# Outward shift of the neighbours, maximum gap near the Fermi level and maximum shift of a host atom of aluminium vacancies

Calculated values of outward shift of the neighbours, maximum gap near the Fermi level and maximum shift of a host atom are reported here for 16 aluminium vacancies. They were obtained with the unnamed code at the PBEsol level.

| crystal | crystal structure | defect | mean outward shift of neighbours (Å) | max. gap near the Fermi level (eV) | max. shift of a host atom (Å) |
|---|---|---|---|---|---|
| Al3SbAsP | Cm | Al vacancy (next to 1 As, 1 P and 2 Sb), cell of 53 atoms | -0.3 | 0.20 | 0.48 |
| Al4SbAs3 | P-42m | Al vacancy, +1.5% biaxial strain in the (001) plane, cell of 63 atoms | -0.3 | 0.39 | 0.71 |
| Al8SbAs7 | C2 | Al vacancy (site 2 of 4), cell of 31 atoms | -0.4 | 0.60 | 0.83 |
| Al3SbAs2 | P3m1 | Al vacancy (next to 3 As and 1 Sb), cell of 53 atoms | -0.3 | 0.71 | 0.66 |
| Al5GaAs6 | Pmm2 | Al vacancy (site 2 of 3), cell of 23 atoms | -0.2 | 0.78 | 0.35 |
| ScAlN2 | C2/m | Al vacancy (site 2 of 2), cell of 23 atoms | 0.1 | 0.96 | 0.18 |
| AlSb | zinc blende | Al vacancy, cell of 53 atoms | -0.3 | 0.97 | 0.28 |
| Al2In3P5 | Imm2 | Al vacancy, cell of 29 atoms | -0.2 | 1.09 | 0.39 |
| AlAs | wurtzite | Al vacancy, cell of 71 atoms | -0.2 | 1.45 | 0.32 |
| Al2GaN3 | P3m1 | Al vacancy (site 4 of 4), cell of 47 atoms | 0.2 | 1.68 | 0.25 |
| ScAl3Ga2N6 | Cm | Al vacancy (site 1 of 3), cell of 35 atoms | 0.2 | 2.28 | 0.23 |
| Al2Ga2SnO8 | C2/m | Al vacancy, cell of 38 atoms | 0.2 | 2.41 | 0.28 |
| AlN | wurtzite | Al vacancy, +1% biaxial strain in the (0001) plane, cell of 35 atoms | 0.2 | 3.18 | 0.21 |
| Al3GaO6 | Cm | Al vacancy (site 2 of 3), cell of 29 atoms | 0.1 | 3.53 | 0.15 |
| ScAlGa2O6 | R3 | Al vacancy, cell of 39 atoms | 0.2 | 3.63 | 0.35 |
| Sc2AlInO6 | R3 | Al vacancy, cell of 39 atoms | 0.2 | 3.68 | 0.30 |

There is a broad tendency for the maximum gap near the Fermi level to increase with the outward shift of the neighbours: entries with a larger outward shift of the neighbours mostly show a larger maximum gap near the Fermi level. The trend does not hold for the Al vacancy in Al2GaN3 and the Al vacancy in Al3GaO6. The outward shift of the neighbours is larger for the Al vacancy in Al2GaN3 (0.2 Å) than for the Al vacancy in Al3GaO6 (0.1 Å), but the maximum gap near the Fermi level of the Al vacancy in Al2GaN3, 1.68 eV, is smaller than the 3.53 eV of the Al vacancy in Al3GaO6. The Al vacancy in Sc2AlInO6 shows the largest maximum gap near the Fermi level of all entries, 3.68 eV. At the other end of the range lies the Al vacancy in Al3SbAsP, with 0.20 eV.